A table of density of states near the Fermi level, work function and maximum atomic spin moment for films with (110) faces

Here we look at 11 films with (110) faces. Their density of states near the Fermi level, work function and maximum atomic spin moment, given in the table, come from calculations with rVV10 carried out in VASP 6.6.1. We start from structures that had already been relaxed with PBEsol.

```
crystal	crystal structure	film	DOS within 0.2 eV of the Fermi level (states/eV per atom)	work function (eV)	max. spin moment of an atom (μB)
Mn2CdSi(110)	P4/mmm	7.7 Å	0.73	4.60	2.661
Co4PdIr(110)	–	7 Å, Ir at the surface	1.27	5.26	1.815
Fe3Pd(110)	Fm-3m	8.3 Å	1.01	4.97	2.906
FeW3(110)	Fm-3m	4.4 Å	1.22	4.90	1.407
TiCu2Au(110)	P4/mmm	8.9 Å	0.87	4.69	0.264
Co4CuPd(110)	–	7 Å, Cu at the surface	0.94	4.91	1.829
AlCo2Cu2(110)	Imm2	4.1 Å	0.77	4.90	1.588
Co2Pd(110)	–	7 Å, Pd at the surface	1.09	5.09	1.887
FeNi(110)	P4/mmm	10.5 Å	0.92	4.90	2.873
Co4AgPd(110)	–	7 Å, Ag at the surface	0.91	4.89	1.815
BaMnAu2(110)	P4/mmm	9.7 Å	0.69	2.89	4.011
```

- The maximum atomic spin moment does not follow the density of states near the Fermi level in any obvious way here.
- For the 3 crystals that contain copper, the maximum atomic spin moment averages 1.227 μB, whereas the remaining crystals have a mean of 2.422 μB.
- The maximum atomic spin moment ranges from 0.264 μB for TiCu2Au(110) up to 4.011 μB for BaMnAu2(110).